## A table of crystals of space group C2/m with Sommerfeld coefficient and quasiparticle mass enhancement

The Sommerfeld coefficient and quasiparticle mass enhancement below are computed values. We got them with PBEsol+DMFT in w2dynamics, for 10 crystals of space group C2/m. We didn't relax the structures in this step. They'd been relaxed with r2SCAN before. The calculations assume a paramagnet at 600 K. Everything is calculated except the mean atomic mass. That one you read off the formula.

| crystal | Sommerfeld coefficient γ (mJ/(K²·mol of atoms)) | mean atomic mass (u) | mass enhancement |
|---|---|---|---|
| Ni2Pt2W | 1.93 | 138.3 | 1.24 |
| TiAl5 | 1.99 | 30.5 | 1.17 |
| Al4CuRu | 0.55 | 45.4 | 1.07 |
| CoRu5Sn6 | 6.76 | 106.4 | 2.21 |
| NiCuAu2Sn4 | 0.82 | 123.9 | 1.06 |
| NiCuPd2Sn4 | 1.06 | 101.2 | 1.07 |
| AlNi2Cu3O6 | 5.06 | 35.9 | 1.87 |
| Ti5Se2S2 | 2.29 | 51.3 | 1.26 |
| CrP2 | 0.72 | 38.0 | 1.16 |
| NiCuAg2Sn4 | 0.89 | 101.6 | 1.05 |

For the Sommerfeld coefficient, the two ends are CoRu5Sn6 at 6.76 mJ/(K²·mol of atoms) and Al4CuRu at 0.55 mJ/(K²·mol of atoms). Now compare the quasiparticle mass enhancement with the Sommerfeld coefficient. A larger quasiparticle mass enhancement mostly comes with a larger Sommerfeld coefficient. The trend isn't perfect. Compare Al4CuRu with NiCuAg2Sn4. Quasiparticle mass enhancement: 1.07 and 1.05. Sommerfeld coefficient: 0.55 mJ/(K²·mol of atoms) and 0.89 mJ/(K²·mol of atoms). So Al4CuRu has the larger quasiparticle mass enhancement, but its Sommerfeld coefficient is smaller.